**Calculated minimum direct gaps of crystals that contain indium**

This table holds calculated minimum direct gaps for 16 crystals that contain indium. The calculations used r2SCAN as implemented in VASP. The structures used here were first relaxed with PBE. Mean atomic mass: from the formula, not computed.

```
crystal      structure  mean atomic mass (u)  minimum direct gap (eV)
Al2Ga2InSb5        R3m                 91.70                      0.2
InTe            I4/mcm                121.21                      0.2
GaIn3N4         P6_3mc                 58.78                      0.3
AlInSbP            R3m                 73.63                      0.4
AlGaIn2As4        Pmm2                 78.25                      0.5
Sc5In2N7        I4/mmm                 39.46                      0.7
AlGa3In4N8         P-4                 50.47                      0.8
InAgO2        P6_3/mmc                 63.67                      1.3
GaInTeS             Pm                 86.05                      1.4
InS               Pnnm                 73.44                      2.1
Al2InP3         Cmc2_1                 43.62                      2.3
Al3Ga2InN6          Cm                 34.94                      2.3
ScInCdO4          Imma                 48.03                      2.4
Li2GaInO4        P-6m2                 32.80                      2.5
ScIn3O6             R3                 48.54                      2.6
Na3In2Cl5         C2/m                 47.59                      3.3
```

In most cases, the mean atomic mass is lower where the minimum direct gap is larger. GaInTeS has a larger minimum direct gap than GaIn3N4 (1.4 eV against 0.3 eV). Its mean atomic mass is nevertheless higher: 86.05 u against 58.78 u. Averaged over the 4 crystals that contain oxygen, the minimum direct gap is 2.2 eV. Averaged over the others, it is 1.2 eV.